# Crystals of four elements compared by density, maximum zone-centre phonon frequency without LO shift and volume per atom

The following table gives calculated density, maximum zone-centre phonon frequency without LO shift and volume per atom for 16 crystals of four elements. The calculations used MACE-MPA-0 and were carried out in MACE.

```
crystal      structure  density (g/cm³)  max. phonon at Γ, no LO shift (cm⁻¹)  volume per atom (Å³)
AlGa2Sb2As        Imm2             4.87                                304.01                27.583
NaLiSn4O6        P-3m1             4.95                                531.49                16.794
Sc2ZnGeO6         I4/m             5.01                                856.58                10.736
LaScAl2O6          R32             5.27                                737.35                10.518
Al2Ga3InN6       P-4m2             5.35                                758.60                11.950
MgIn2GeO6        P-6m2             5.70                                731.23                12.317
HfTiNb2Si8        Amm2             5.83                                405.27                15.121
CaTi2PbO6         Cmcm             6.04                                767.24                12.063
Ba2ZnSO6         Fm-3m             6.21                                581.85                12.519
Ba2VMoO6        P4/mmm             6.26                                509.31                13.723
PbBiSbTe4        I-4m2             6.88                                109.08                36.125
ZrHf2GeSe8         R3m             7.21                                215.21                22.128
VWMoC             P3m1            10.74                                479.26                13.246
Zn2FeRu3Pb2       I4mm            11.48                                189.72                16.347
ZrHfWN3           P3m1            11.95                                476.59                11.479
FeCo2Ni2Pt3       P4mm            13.95                                223.70                13.041
```

The highest maximum zone-centre phonon frequency without LO shift in the table belongs to Sc2ZnGeO6, and the lowest maximum zone-centre phonon frequency without LO shift belongs to PbBiSbTe4. Sorting by maximum zone-centre phonon frequency without LO shift and by volume per atom gives broadly opposite orders, since crystals with a higher maximum zone-centre phonon frequency without LO shift tend to have a smaller volume per atom. A counterexample: NaLiSn4O6 (maximum zone-centre phonon frequency without LO shift 531.49 cm⁻¹, volume per atom 16.794 Å³) and FeCo2Ni2Pt3 (maximum zone-centre phonon frequency without LO shift 223.70 cm⁻¹, volume per atom 13.041 Å³). The maximum zone-centre phonon frequency without LO shift of NaLiSn4O6 is higher, yet its volume per atom is larger. A second exception is Ba2ZnSO6, which has a higher maximum zone-centre phonon frequency without LO shift than ZrHfWN3 (581.85 cm⁻¹ against 476.59 cm⁻¹), yet its volume per atom is larger than that of ZrHfWN3 (12.519 Å³ against 11.479 Å³). For the 7 crystals that contain oxygen, the mean maximum zone-centre phonon frequency without LO shift comes to 673.58 cm⁻¹. For all others it comes to 351.27 cm⁻¹.